## Computed minimum optical phonon frequency, maximum zone-centre phonon frequency without LO shift, band gap and bulk modulus for crystals that contain magnesium

What follows are the calculated minimum optical phonon frequency, maximum zone-centre phonon frequency without LO shift, band gap and bulk modulus of 14 crystals that contain magnesium. The method was PBE, and the program was VASP.

```
crystal	structure	min. optical phonon at Γ (cm⁻¹)	max. phonon at Γ, no LO shift (cm⁻¹)	band gap (eV)	bulk modulus (GPa)
Mg2Cd2SeS3	Cmmm	15.95	284	0.000	70.63
Mg3Cd3SeS5	P3m1	32.90	367	1.646	52.76
MgBeSe2	P6_3mc	40.25	534	2.605	55.23
MgSnTe2	P4/mmm	41.07	106	0.000	42.89
Mg2AsBr	R3m	47.65	332	0.149	21.20
CaMgAsCl	Pmm2	64.81	321	0.000	38.27
Mg3ZnIn2	P-62m	67.85	223	0.000	40.25
Mg5Zn2O7	I4/mmm	88.30	639	2.349	156.37
MgAlAg2	Heusler	89.43	234	0.000	80.79
BaMg2P2	P-3m1	100.23	300	1.135	51.29
LiMgSb	half-Heusler	127.10	384	0.000	39.49
Mg4SiSnO8	C2/m	145.18	677	2.964	143.73
Mg3ZnO4	P4/mmm	145.69	591	2.455	155.79
Mg4SnN4	P-43m	183.86	592	0.511	109.29
```

The 3 crystals that contain oxygen have a mean band gap of 2.589 eV. The others average 0.550 eV. Look down the table, and a pattern appears. A larger band gap generally goes with a higher maximum zone-centre phonon frequency without LO shift. BaMg2P2 and LiMgSb break the pattern. The band gap of BaMg2P2, 1.135 eV, is larger than the 0.000 eV of LiMgSb. Even so, its maximum zone-centre phonon frequency without LO shift is lower: 300 cm⁻¹ against 384 cm⁻¹.